UPET calculations with PET-OMAD-S gave the minimum optical phonon frequency and lattice parameter a of the 7 crystals of space group P3m1 that contain carbon set out in the table.

| crystal | min. optical phonon at Γ (cm⁻¹) | a (Å) |
|---|---|---|
| TiTa2MoC2 | 51.25 | 3.0551 |
| Si7GeC8 | 92.68 | 3.0979 |
| HfTaNb2C2 | 47.97 | 3.1396 |
| ZrSi4C5 | -34.42 | 3.1630 |
| Ti3Ge2SnC2 | -90.10 | 3.2697 |
| SiSnC | -273.45 | 3.6280 |
| Hf2Si4Ge3C3 | 34.89 | 3.6780 |

The largest lattice parameter a in the table belongs to Hf2Si4Ge3C3 (3.6780 Å), and the smallest to TiTa2MoC2 (3.0551 Å). By and large, the lattice parameter a falls as the minimum optical phonon frequency rises. Crystals whose minimum optical phonon frequency is higher tend to have a lattice parameter a that is smaller. Hf2Si4Ge3C3 goes against this: its minimum optical phonon frequency is higher than that of Ti3Ge2SnC2 (34.89 cm⁻¹ against -90.10 cm⁻¹), yet its lattice parameter a is larger (3.6780 Å against 3.2697 Å). The 4 crystals that contain silicon have a mean lattice parameter a of 3.3917 Å, against 3.1548 Å for the others.

Negative frequencies in the phonon table stand for imaginary frequencies, which means the structure is not stable in this form. Calculations of this kind do not show whether all of these crystals can be made, and some exist only on paper.